# Table of calculated minimum direct gaps: crystals that contain silicon

The table lists the minimum direct gaps of 10 crystals that contain silicon, calculated with r2SCAN in VASP. A relaxation with PBE precedes these calculations and supplies the crystal structures. The mean atomic mass column derives from the formula of each crystal, not from the calculations.

| crystal | structure | mean atomic mass (u) | minimum direct gap (eV) |
|---|---|---|---|
| HfSiGe2 | P3m1 | 88 | 0.29 |
| Si2Ge | P-3m1 | 43 | 1.41 |
| TiSiO4 | Pmn2_1 | 23 | 2.01 |
| Ru4SiGe3 | R3 | 81 | 0.32 |
| Zr5SiN8 | I-4 | 43 | 1.91 |
| Si2Ge | C2/m | 43 | 0.60 |
| Hf3Si3N8 | P-6 | 52 | 2.69 |
| TiSiO4 | Pmc2_1 | 23 | 4.03 |
| ZrHf2SiS8 | Cm | 61 | 1.46 |
| ZrHfSi2O8 | C222 | 38 | 4.12 |

The largest minimum direct gap belongs to ZrHfSi2O8 (4.12 eV), the smallest to HfSiGe2 (0.29 eV). The table shows a tendency for the minimum direct gap to decrease as the mean atomic mass increases.

The tendency does not hold between Hf3Si3N8 and Si2Ge (P-3m1): the mean atomic mass is 52 u for Hf3Si3N8 and 43 u for Si2Ge (P-3m1), but the minimum direct gap is 2.69 eV for Hf3Si3N8 and 1.41 eV for Si2Ge (P-3m1), so Hf3Si3N8 has the larger minimum direct gap. The 3 crystals that contain oxygen have a mean minimum direct gap of 3.39 eV, the others a mean of 1.24 eV.